Density, density of states near the Fermi level and volume per atom for crystals that contain lanthanum

Below are density, density of states near the Fermi level and volume per atom of 12 crystals that contain lanthanum, all computed with PBEsol in Quantum ESPRESSO.

```
crystal              density (g/cm³)  DOS within 0.2 eV of the Fermi level (states/eV per atom)  volume per atom (Å³)
SrLa (R-3m)                      4.6                                                       1.69                41.052
La2Ge (P6_3/mmc)                 7.2                                                       1.40                27.030
La6AlPb (P4/mmm)                 7.4                                                       1.38                30.030
LaMg2 (cubic Laves)              3.8                                                       0.93                27.277
LaZnGa (P-6m2)                   6.8                                                       0.92                22.295
LaCo2Si (R-3m)                   7.1                                                       0.85                16.731
KLaRu2O6 (P4/mmm)                6.6                                                       0.68                11.915
LaInPt4 (F-43m)                 15.4                                                       0.47                18.528
LaAl2Ge2 (P-3m1)                 5.1                                                       0.37                21.993
La2TiFeO6 (Fm-3m)                6.7                                                       0.25                11.886
La2PdO4 (I4/mmm)                 7.3                                                       0.25                14.526
LaPd3 (Cu3Au type)              10.6                                                       0.25                17.934
```

A larger volume per atom tends to go with a higher density of states near the Fermi level. Against this tendency, the volume per atom of LaAl2Ge2 exceeds that of LaCo2Si (21.993 Å³ against 16.731 Å³), while its density of states near the Fermi level is lower: 0.37 states/eV per atom against 0.85 states/eV per atom. A further exception is LaPd3 against KLaRu2O6: its volume per atom is larger (17.934 Å³ against 11.915 Å³), but its density of states near the Fermi level is lower (0.25 states/eV per atom against 0.68 states/eV per atom). For the 3 crystals that contain oxygen, the mean density of states near the Fermi level comes to 0.39 states/eV per atom. The remaining crystals give 0.92 states/eV per atom.